### Calculated formation energy, effective hole mass and density of crystals that contain tin

Below are 9 crystals that contain tin. The formation energy, effective hole mass and density shown for them are PBEsol results from the unnamed code.

```
crystal           formation energy (eV/atom)  hole mass (mₑ)  density (g/cm³)
Hf2SiSnO8 (Pm)                       -2.7854           1.961              7.8
TiSi2SnO8 (P3m1)                     -2.4670           1.705              2.3
Mg6SnO7 (R-3m)                       -2.4421           1.421              4.4
TiSnPb2O6 (P4mm)                     -1.9185           0.577              8.5
SiGeSn2O8 (Imm2)                     -1.9136           1.350              6.2
Zn4Cd3SnO8 (Cm)                      -1.2353           0.993              6.4
Mg2SnS3 (P-3m1)                      -1.1018           0.437              3.7
HfSnS4 (I-4)                         -0.7404           0.996              4.2
Si4SnC5 (R3m)                         0.0434           0.595              4.2
```

Hf2SiSnO8 has the largest effective hole mass here, 1.961 mₑ. Mg2SnS3 has the smallest, 0.437 mₑ. The formation energy and the effective hole mass tend to go opposite ways. A higher formation energy usually comes with a smaller effective hole mass. There can be exceptions. HfSnS4 and TiSnPb2O6 break the pattern. The formation energy of HfSnS4 is higher: -0.7404 eV/atom against -1.9185 eV/atom. But its effective hole mass is larger: 0.996 mₑ against 0.577 mₑ. Now split the table. 6 crystals contain oxygen. Their mean effective hole mass is 1.335 mₑ. The others average 0.676 mₑ. TiSnPb2O6 and SiGeSn2O8 almost match in formation energy: -1.9185 eV/atom against -1.9136 eV/atom. In effective hole mass they differ clearly: 0.577 mₑ against 1.350 mₑ.